# Computed minimum direct gaps of selected crystals that contain sulfur

For 9 crystals that contain sulfur, the minimum direct gaps were calculated in GPAW 26.7.0 with PBEsol+SOC. The results are tabulated here. Geometries come from an earlier relaxation with PBE+D3(BJ). Mean atomic mass is taken from the formula, not from the calculations.

| crystal | minimum direct gap (eV) | mean atomic mass (u) |
|---|---|---|
| PtS2 (P6_3mc) | 0.892 | 86 |
| SnS2 (P6_3mc) | 1.337 | 61 |
| WSeS (P-3m1) | 1.482 | 98 |
| MoSeS (R3m) | 1.552 | 69 |
| WSeS (R3m) | 1.501 | 98 |
| HfSeS (P3m1) | 1.258 | 97 |
| WMoS4 (P-6m2) | 1.341 | 68 |
| MoS2 (P6_3/mmc) | 1.653 | 53 |
| HfS2 (P6_3mc) | 1.711 | 81 |

No trend links the minimum direct gap to the mean atomic mass among the listed crystals. The largest minimum direct gap belongs to HfS2, at 1.711 eV. The smallest minimum direct gap belongs to PtS2, at 0.892 eV.